Sheets that contain selenium: electron affinity, ionisation energy and band gap

We report the electron affinity, ionisation energy and band gap of 9 sheets that contain selenium, calculated at the LDA level with SIESTA. Geometry relaxation had been carried out with PBE+D3(BJ) before these calculations.

| crystal | form | electron affinity (eV) | ionisation energy (eV) | band gap (eV) |
|---|---|---|---|---|
| GeSn2Se6 | 2 layers | 5.8 | 6.1 | 0.3 |
| Bi2Se3 | 2 layers | 5.5 | 5.9 | 0.5 |
| InSb2Se4Br | single layer | 4.7 | 5.8 | 1.2 |
| ZrHfSe4 | 2 layers | 5.4 | 5.7 | 0.3 |
| GaSe | 2 layers | 4.2 | 5.5 | 1.4 |
| MoSe2 | 2 layers | 4.3 | 5.4 | 1.1 |
| WSe2 | 4 layers | 4.2 | 5.2 | 1.0 |
| Ga3Te2Se | 2 layers | 3.8 | 5.1 | 1.3 |
| AlAuSe2 | 2 layers | 4.5 | 5.0 | 0.5 |

Among all entries, GeSn2Se6 has the largest electron affinity at 5.8 eV, while Ga3Te2Se has the smallest at 3.8 eV. A larger electron affinity mostly goes with a higher ionisation energy, though not in every case. An exception is AlAuSe2, whose electron affinity of 4.5 eV exceeds that of GaSe (4.2 eV), yet whose ionisation energy (5.0 eV) is lower than that of GaSe (5.5 eV).